Below are surface energy and work function of 9 films with (010) faces that contain silicon. The values come from PBE calculations run in SIESTA.

\begin{tabular}{lrrrr}
\hline
crystal & crystal structure & film & surface energy (J/m²) & work function (eV) \\
\hline
W3MoSi8(010) & Cmmm & 7.9 Å & 2.494 & 4.393 \\
ZrTiSi2(010) & Pmc2\_1 & 5.2 Å & 2.335 & 3.632 \\
ScNbSi4(010) & Amm2 & 3.6 Å & 1.854 & 4.070 \\
NiPtSi2(010) & Pmc2\_1 & 17.6 Å & 2.106 & 4.503 \\
SiGe2Pb(010) & Pmn2\_1 & 8.5 Å & 0.551 & 3.725 \\
CoNiSiGe(010) & Pmc2\_1 & 11.8 Å & 2.044 & 3.941 \\
W2Si3Ge(010) & Amm2 & 6.9 Å & 2.129 & 4.237 \\
Ti2SiGe(010) & C2/m & 7.3 Å & 1.634 & 3.856 \\
TiIrSi2(010) & P2\_1/m & 8.0 Å & 1.398 & 4.629 \\
\hline
\end{tabular}

TiIrSi2(010) has the largest work function, 4.629 eV. ZrTiSi2(010) has the smallest, 3.632 eV. Work function and surface energy show no clear relation in this table. Mean work function: 3.940 eV for the 4 crystals that contain germanium, 4.245 eV for the rest.